### Table of formation energy and mean nearest-neighbour distance for crystals of space group P4/mmm

This table lists the formation energy and mean nearest-neighbour distance of 10 crystals of space group P4/mmm, which I calculated with PET-OMat-S in UPET.

| crystal | formation energy (eV/atom) | mean nearest-neighbour distance (Å) |
|---|---|---|
| Ba2NbAlSe6 | −1.15 | 2.742 |
| Y2Al5GaN8 | −0.96 | 2.041 |
| SmGd2AlN | −0.87 | 2.627 |
| Al3Ni2Pt | −0.74 | 2.533 |
| Al4CoNi3 | −0.63 | 2.491 |
| Ga2TeS | −0.21 | 2.760 |
| ZnCdTe2 | −0.20 | 2.988 |
| PtW | −0.18 | 2.742 |
| Mn3Fe2Ni5 | −0.02 | 2.493 |
| Fe13Ni3 | 0.02 | 2.462 |

The formation energy is highest for Fe13Ni3, at 0.02 eV/atom, and lowest for Ba2NbAlSe6, at −1.15 eV/atom. I could not find a clear link between the mean nearest-neighbour distance and the formation energy in these data.